For 15 crystals of space group Cm, the formation energy, volume per atom and density were computed with r2SCAN using VASP 6.6.1, and the results are given in the table. The mean atomic mass is not a calculated result but follows directly from the chemical formula.

```
crystal     formation energy (eV/atom)  volume per atom (Å³)  density (g/cm³)  mean atomic mass (u)
Si4GeSn2C                       0.2869                 20.84             4.33                 54.30
WSiSn                           0.2375                 16.53            11.07                110.21
In5Bi2AsP2                     −0.2068                 30.86             6.07                112.89
In6SbAs3P2                     −0.3357                 28.56             5.32                 91.45
Ir3TeSe5                       −0.3940                 20.46             9.91                122.12
Nb3WC2                         −0.5022                 13.63             9.88                 81.10
Ta4NbMoC6                      −0.5915                 11.06            12.32                 82.06
Pb2SeS                         −0.6207                 29.19             7.47                131.36
Al3Ga2P5                       −0.6541                 20.39             3.06                 37.53
HfWN                           −0.8868                 13.44            15.49                125.45
HfTaC2                         −0.9878                 11.71            13.59                 95.87
Al4Ga2AsN5                     −1.0109                 12.25             4.43                 32.69
Y3Sc2Ga3N8                     −1.3475                 12.77             5.51                 42.37
Zr7HfC5N3                      −1.4823                 12.63             7.55                 57.45
Sc5AlInN7                      −1.7156                 11.22             4.91                 33.19
```

Of the crystals listed, In5Bi2AsP2 has the largest volume per atom, at 30.86 Å³, and Ta4NbMoC6 has the smallest, at 11.06 Å³. In most cases, a crystal with a higher formation energy than another also has the larger volume per atom of the two. The tendency does not hold for WSiSn and Pb2SeS: WSiSn has the higher formation energy of the two, 0.2375 eV/atom against −0.6207 eV/atom, but its volume per atom, 16.53 Å³, is smaller than that of Pb2SeS, 29.19 Å³. For the 3 crystals that contain phosphorus, the mean volume per atom comes to 26.60 Å³, whereas the other crystals average 15.48 Å³.